### How crystals of space group I-42m compare: band gaps

Quantum ESPRESSO 7.5 was used to compute the band gaps of 11 crystals of space group I-42m with AM05. The table collects the results. Before these calculations, the structures had been relaxed with PBEsol. One column needs no calculation. The mean atomic mass comes straight from the formula.

```
crystal    band gap (eV)  mean atomic mass (u)
La2WO6               4.1                    62
Mg3BeO4              4.0                    18
La2MoO6              3.6                    52
Hf3TiO8              3.4                    59
Sc2ZrPbO6            2.7                    48
HfTi3O8              2.5                    38
Zn3BeO4              1.6                    34
BeCd3O4              0.3                    51
ZrPbBi2O6            0.2                    81
BeCo3O4              0.0                    31
BeHg3O4              0.0                    84
```

La2MoO6 and BeCd3O4 nearly match in mean atomic mass (52 u and 51 u). Their band gap values, 3.6 eV and 0.3 eV, are far apart. The mean atomic mass and the band gap show no clear link in this table. On average, the band gap is 1.2 eV for the 5 crystals that contain beryllium, and 2.8 eV for the others.